The table lists 8 crystals of space group P-43m with their maximum zone-centre phonon frequency without LO shift, transverse speed of sound and elastic constant C44. All values were calculated with PET-OMat-S in UPET.

```
crystal    max. phonon at Γ, no LO shift (cm⁻¹)  transverse speed of sound (km/s)  C44 (GPa)
Al4SbAs3                                    373                             3.086       46.0
Al4Sb3As                                    341                             2.755       38.6
Si3Bi4                                      323                             1.550       21.5
Na3CaYS4                                    311                             2.549       14.4
Na3YMgSe4                                   269                             1.473        5.9
Ga4Sb3As                                    221                             2.385       38.2
In4Sb3As                                    180                             1.859       25.8
Sr4GeBr4                                    149                             1.109        3.0
```

In most cases, the crystal with the higher elastic constant C44 also has the higher transverse speed of sound. Some pairs break this pattern. Against the trend, the transverse speed of sound of In4Sb3As is lower than that of Na3CaYS4, at 1.859 km/s against 2.549 km/s. This holds although the elastic constant C44 of In4Sb3As is higher, at 25.8 GPa against 14.4 GPa. Consider the series Al4Sb3As 2.755 km/s, Ga4Sb3As 2.385 km/s, In4Sb3As 1.859 km/s. One element moves down its group, and the transverse speed of sound falls at every step. Al4SbAs3 has the highest transverse speed of sound, with 3.086 km/s. Sr4GeBr4 has the lowest, with 1.109 km/s.